## Table of transverse speed of sound, elastic constant C33 and minimum optical phonon frequency for crystals of four elements

This entry covers 7 crystals of four elements. Their transverse speed of sound, elastic constant C33 and minimum optical phonon frequency come from MACE-MPA-0 calculations run in MACE 0.3.16.

```
crystal     structure  transverse speed of sound (km/s)  C33 (GPa)  min. optical phonon at Γ (cm⁻¹)
ZrTi2TaN4        P4mm                             3.671        394                             88.5
Li2CdSi2Sn        R3m                             2.368         84                             57.0
MgZr2ZnO6          R3                             3.631        200                             75.6
NbAlCO           P3m1                             2.430        338                             81.5
CaZnPt3O8         R3m                             1.984        157                             97.3
CaY2CrO6          R-3                             2.805        172                            131.7
Co2PtRuSi8     P4/mmm                             2.362        199                             67.9
```

ZrTi2TaN4 has the highest elastic constant C33 in the table, at 394 GPa, and Li2CdSi2Sn the lowest, at 84 GPa. Crystals with a higher transverse speed of sound mostly have a higher elastic constant C33 as well. It does not hold for Li2CdSi2Sn and CaZnPt3O8. Here the crystal with the higher transverse speed of sound, Li2CdSi2Sn (2.368 km/s against 1.984 km/s), is also the one whose elastic constant C33 is lower (84 GPa against 157 GPa). Although the transverse speed of sound is almost the same for ZrTi2TaN4 and MgZr2ZnO6, at 3.671 km/s and 3.631 km/s, the elastic constant C33 differs clearly: 394 GPa against 200 GPa.